### Calculated minimum direct gaps for crystals that contain fluorine

The values in the table were obtained from HSE06@PBE calculations in GPAW 26.7.0 and cover the minimum direct gaps of 9 crystals that contain fluorine. All structures used here had first been relaxed with r2SCAN+D3(BJ). The mean atomic mass in the table was not a result of the calculations but followed from the formula of each crystal.

| crystal | structure | mean atomic mass (u) | minimum direct gap (eV) |
|---|---|---|---|
| AuBiF4 | Cmmm | 80 | 1.8 |
| PbF4 | I4/mmm | 57 | 4.3 |
| BiF5 | P6_3/mmc | 51 | 4.4 |
| SbF5 | P6_3/mmc | 36 | 6.6 |
| BrF3 | Cmc2_1 | 34 | 4.3 |
| AsF5 | P6_3/mmc | 28 | 7.4 |
| Li2MgCdF6 | P4/mmm | 26 | 7.1 |
| PF5 | P6_3/mmc | 21 | 10.1 |
| SF6 | Im-3m | 21 | 9.0 |

Of the crystals in the table, PF5 had the largest minimum direct gap, at 10.1 eV, and AuBiF4 the smallest minimum direct gap, at 1.8 eV. The minimum direct gap and the mean atomic mass mostly ran in opposite directions: crystals with a larger minimum direct gap generally showed a lower mean atomic mass. Comparing BiF5 with BrF3 went against the tendency: the minimum direct gap of BiF5 was larger (4.4 eV against 4.3 eV), yet its mean atomic mass was higher (51 u against 34 u).